Calculated maximum shift of a host atom, outward shift of the neighbours, defect formation energy and density of states near the Fermi level of copper vacancies

Below are 11 copper vacancies. For each, the maximum shift of a host atom, outward shift of the neighbours, defect formation energy and density of states near the Fermi level were calculated. The calculations used r2SCAN in the unnamed plane-wave code.

| crystal | crystal structure | defect | max. shift of a host atom (Å) | mean outward shift of neighbours (Å) | defect formation energy (eV) | DOS within 0.4 eV of the Fermi level (states/eV per atom) |
|---|---|---|---|---|---|---|
| SrCu2Sb2 | P4/nmm | Cu vacancy (5-fold site), cell of 29 atoms | 0.08 | 0.0 | 0.25 | 0.3 |
| GaCu6Sn | P-6m2 | Cu vacancy (site 2 of 2), cell of 23 atoms | 0.14 | 0.0 | 0.54 | 0.3 |
| ZnNiCu2 | P4/mmm | Cu vacancy, cell of 31 atoms | 0.07 | 0.0 | 1.20 | 0.3 |
| TlCu2Te2 | I4/mmm | Cu vacancy, cell of 24 atoms | 0.11 | 0.0 | 0.55 | 0.4 |
| YCu | CsCl type | Cu vacancy, cell of 31 atoms | 0.02 | 0.0 | 0.55 | 0.7 |
| BaCuAs | P6_3/mmc | Cu vacancy, cell of 23 atoms | 0.08 | 0.1 | 0.40 | 0.2 |
| AlCu | P4/mmm | Cu vacancy, cell of 31 atoms | 0.15 | 0.0 | -0.15 | 0.3 |
| Al4CuIr | I422 | Cu vacancy, cell of 23 atoms | 0.05 | 0.0 | 1.09 | 0.4 |
| Al5Cu | P-3m1 | Cu vacancy, cell of 47 atoms | 0.07 | 0.0 | 0.59 | 0.3 |
| Ni2Cu7 | P-31m | Cu vacancy (next to 10 Cu and 2 Ni), cell of 26 atoms | 0.04 | 0.0 | 1.26 | 0.6 |
| Al3Cu | C2/m | Cu vacancy, cell of 47 atoms | 0.05 | 0.0 | 0.93 | 0.3 |

In most pairs of crystals, the one with the higher defect formation energy has the smaller maximum shift of a host atom. The Cu vacancy in ZnNiCu2 and the Cu vacancy in YCu break the tendency. With 1.20 eV, the defect formation energy of the Cu vacancy in ZnNiCu2 is higher than the 0.55 eV of the Cu vacancy in YCu. Its maximum shift of a host atom, 0.07 Å, is larger than the 0.02 Å of the Cu vacancy in YCu. In maximum shift of a host atom, the Cu vacancy in AlCu leads the table with 0.15 Å. The Cu vacancy in YCu comes last with 0.02 Å. The defects considered are neutral. Energies use the pure elements as the source and sink of atoms.